Defect formation energy and outward shift of the neighbours of point defects in crystals that contain indium

Calculations with SevenNet-l3i5 in SevenNet yielded the defect formation energy and outward shift of the neighbours of 8 point defects in crystals that contain indium, which are listed below.

| crystal | crystal structure | defect | defect formation energy (eV) | mean outward shift of neighbours (Å) |
|---|---|---|---|---|
| La4InGe4Sn | P4/m | La vacancy, cell of 29 atoms | 2.836 | 0.0 |
| In2AsP | P-4m2 | As vacancy, cell of 31 atoms | 2.090 | −0.5 |
| AlIn5N6 | P3m1 | Al-on-In antisite (site 4 of 5), cell of 36 atoms | −2.799 | −0.2 |
| Ga8In2Sb5As5 | Cm | As vacancy (site 2 of 5), cell of 39 atoms | 2.214 | −0.2 |
| In2Ge2O7 | Fd-3m | O vacancy (4-fold site), cell of 43 atoms | 4.354 | −0.1 |
| GaInP2 | R3m | Ga-on-In antisite, cell of 28 atoms | −0.503 | −0.1 |
| AlIn2P3 | P3m1 | P vacancy (next to 3 Al and 1 In), cell of 23 atoms | 3.531 | −0.2 |
| InAg3 | P-3m1 | In-on-Ag antisite (next to 12 Ag), cell of 36 atoms | −0.340 | 0.0 |

The outward shift of the neighbours and the defect formation energy appear to be unrelated in this table. Among the crystals considered, the O vacancy in In2Ge2O7 has the highest defect formation energy (4.354 eV) and the Al-on-In antisite in AlIn5N6 the lowest (−2.799 eV).